## Effective hole mass and band gap for a set of crystals of 5 elements

For 18 crystals of 5 elements, the table gives the effective hole mass and band gap. The calculations used r2SCAN as implemented in the unnamed code.

```json
[
  {"crystal": "Al4Ga2As3P2N (Cm)", "hole mass (mₑ)": 0.28, "band gap (eV)": 0.357},
  {"crystal": "Zn2AlAgS2O2 (Fmm2)", "hole mass (mₑ)": 0.69, "band gap (eV)": 0.609},
  {"crystal": "Sr4Al3GaSi4H4 (P3m1)", "hole mass (mₑ)": 0.94, "band gap (eV)": 0.655},
  {"crystal": "Al2B4Sb2AsP3 (Cm)", "hole mass (mₑ)": 0.27, "band gap (eV)": 0.685},
  {"crystal": "Zn3In3AsP2Te3 (Cm)", "hole mass (mₑ)": 0.20, "band gap (eV)": 0.816},
  {"crystal": "Al2Ga2SbAs2P (P2)", "hole mass (mₑ)": 0.19, "band gap (eV)": 0.835},
  {"crystal": "Zr3Mn3Ir3Si2Ge (Imm2)", "hole mass (mₑ)": 0.37, "band gap (eV)": 0.953},
  {"crystal": "GaAg2BTeSe3 (P1)", "hole mass (mₑ)": 0.27, "band gap (eV)": 1.250},
  {"crystal": "Al2GaInAsP3 (Cm)", "hole mass (mₑ)": 0.25, "band gap (eV)": 1.459},
  {"crystal": "Al5InSbAs3P2 (P1)", "hole mass (mₑ)": 0.32, "band gap (eV)": 1.694},
  {"crystal": "Li2ZnGeTe2Se2 (P1)", "hole mass (mₑ)": 0.41, "band gap (eV)": 1.702},
  {"crystal": "MgZnGaAgS4 (I-4)", "hole mass (mₑ)": 0.74, "band gap (eV)": 2.414},
  {"crystal": "Sc3Al3GaB5N12 (P31m)", "hole mass (mₑ)": 0.99, "band gap (eV)": 2.557},
  {"crystal": "ZrHf2Si4SnO16 (Immm)", "hole mass (mₑ)": 1.63, "band gap (eV)": 2.773},
  {"crystal": "BaSrZrTiO6 (F-43m)", "hole mass (mₑ)": 1.24, "band gap (eV)": 2.859},
  {"crystal": "ScNbSiGeO8 (I-4m2)", "hole mass (mₑ)": 3.11, "band gap (eV)": 3.512},
  {"crystal": "CsLaZrHfO6 (Cm)", "hole mass (mₑ)": 1.43, "band gap (eV)": 3.593},
  {"crystal": "BaTaAlPbO6 (F-43m)", "hole mass (mₑ)": 0.87, "band gap (eV)": 3.876}
]
```

There is a tendency for the effective hole mass to increase with the band gap. The tendency does not hold for Al2GaInAsP3 and Zn2AlAgS2O2. Although the band gap of Al2GaInAsP3 is larger (1.459 eV against 0.609 eV), its effective hole mass is smaller (0.25 mₑ against 0.69 mₑ).

Al5InSbAs3P2 and Sr4Al3GaSi4H4 likewise depart from the trend. Of the two, Al5InSbAs3P2 has the larger band gap (1.694 eV and 0.655 eV). The effective hole mass of Al5InSbAs3P2 (0.32 mₑ) is nonetheless smaller than that of Sr4Al3GaSi4H4 (0.94 mₑ). Crystals that contain oxygen (6 of them) have a mean band gap of 2.870 eV, compared with 1.281 eV for the others.